Density of states near the Fermi level, mean nearest-neighbour distance and net spin moment per atom calculated for films that contain ruthenium

The density of states near the Fermi level, mean nearest-neighbour distance and net spin moment per atom of 9 films that contain ruthenium, calculated at the PBE level with the unnamed plane-wave code, are listed in the table.

```
crystal,crystal structure,film,DOS within 0.2 eV of the Fermi level (states/eV per atom),mean nearest-neighbour distance (Å),net moment per atom (μB)
Fe7Ru2C3(100),–,"8 Å, Ru at the surface",0.92,1.962,1.28
Ru3W3Se2O10(100),–,"10 Å, Se at the surface",0.45,1.999,0.11
La2CoRuO6(010),P2_1/c,8.6 Å,0.54,2.059,0.50
SrRuO3(001),Pnma,11.2 Å,0.41,2.064,0.39
Co5NiRu(010),Cm,5.1 Å,1.42,2.392,1.39
Fe2NiRu(110),P4/mmm,8.4 Å,1.41,2.461,1.72
Co3Ag2Ru(11-20),–,"8 Å, Ru at the surface",1.23,2.509,1.28
Mn2Ru3(001),Immm,6.6 Å,1.35,2.540,0.67
Ni2PtRu(100),–,"9 Å, Ru at the surface",1.66,2.557,0.68
```

A higher density of states near the Fermi level is generally accompanied by a larger mean nearest-neighbour distance, although the trend is not strict. An exception is provided by Fe7Ru2C3(100) and SrRuO3(001): Fe7Ru2C3(100) has the higher density of states near the Fermi level (0.92 states/eV per atom against 0.41 states/eV per atom), yet its mean nearest-neighbour distance is smaller (1.962 Å against 2.064 Å).